Data for crystals that contain potassium: band gaps

The 6 crystals that contain potassium below are listed with their band gaps, computed by LDA+U in SIESTA 5.4.2. Crystal structures were relaxed beforehand with PBEsol. Mean atomic mass: computed from the formula, independent of the calculations.

| crystal | mean atomic mass (u) | band gap (eV) |
|---|---|---|
| K2NiF4 (I4/mmm) | 30.4 | 4.4 |
| KCoO2 (P4/nmm) | 32.5 | 1.4 |
| KMnF3 (cubic perovskite) | 30.2 | 3.7 |
| KNaNiF4 (I4mm) | 28.1 | 3.0 |
| KNbO3 (R3m) | 36.0 | 2.0 |
| KAuRe2O8 (I-4) | 61.4 | 1.3 |

Extremes of band gap: maximum 4.4 eV (K2NiF4), minimum 1.3 eV (KAuRe2O8). The table shows a broad inverse relation between mean atomic mass and band gap: a higher mean atomic mass usually accompanies a smaller band gap. Counter to this, K2NiF4 combines a higher mean atomic mass than KNaNiF4 (30.4 u against 28.1 u) with a larger band gap (4.4 eV against 3.0 eV). Crystals that contain oxygen (3 in the table) average 1.6 eV in band gap, against 3.7 eV for the others.